Calculated mean nearest-neighbour distance, density and formation energy of crystals that contain aluminium

The table below lists the mean nearest-neighbour distance, density and formation energy of 14 crystals that contain aluminium, which I calculated with PBEsol in Quantum ESPRESSO.

| crystal | structure | mean nearest-neighbour distance (Å) | density (g/cm³) | formation energy (eV/atom) |
|---|---|---|---|---|
| Al8Ge3C3 | C2/m | 2.096 | 3.53 | 0.1645 |
| Ti2AlCo | P4/mmm | 2.662 | 5.38 | -0.2998 |
| AlGa2P3 | I-4m2 | 2.359 | 3.55 | -0.4613 |
| Al3Ga2AsP4 | Imm2 | 2.373 | 3.35 | -0.4755 |
| ZnAlGaSe4 | I-4 | 2.415 | 4.82 | -0.7016 |
| Al3BP2N2 | P-4m2 | 1.954 | 2.94 | -0.7838 |
| GaAlN2 | Cm | 1.908 | 4.74 | -1.0477 |
| Zr4AlN3 | P6_3/mmc | 2.344 | 6.48 | -1.6138 |
| AlGaAg6F12 | R-3m | 2.033 | 5.85 | -1.6819 |
| Sc2AlN3 | Immm | 2.125 | 4.28 | -1.7827 |
| Al3Ga3WO12 | R3 | 1.892 | 6.08 | -2.3442 |
| Al2BBiO6 | C2 | 1.636 | 5.14 | -2.3680 |
| MnAl2O4 | spinel | 1.937 | 4.18 | -2.6134 |
| LaYAl2O6 | P-3m1 | 1.943 | 5.03 | -3.2151 |

I find the largest mean nearest-neighbour distance for Ti2AlCo, at 2.662 Å, and the smallest for Al2BBiO6, at 1.636 Å. Broadly, I see formation energy and mean nearest-neighbour distance rising and falling together here, in the sense that a higher formation energy tends to come with a larger mean nearest-neighbour distance. Compare Al8Ge3C3 and ZnAlGaSe4. The formation energy is 0.1645 eV/atom for Al8Ge3C3 and -0.7016 eV/atom for ZnAlGaSe4, the mean nearest-neighbour distance 2.096 Å and 2.415 Å. Here the crystal with the higher formation energy has the smaller mean nearest-neighbour distance, contrary to the trend.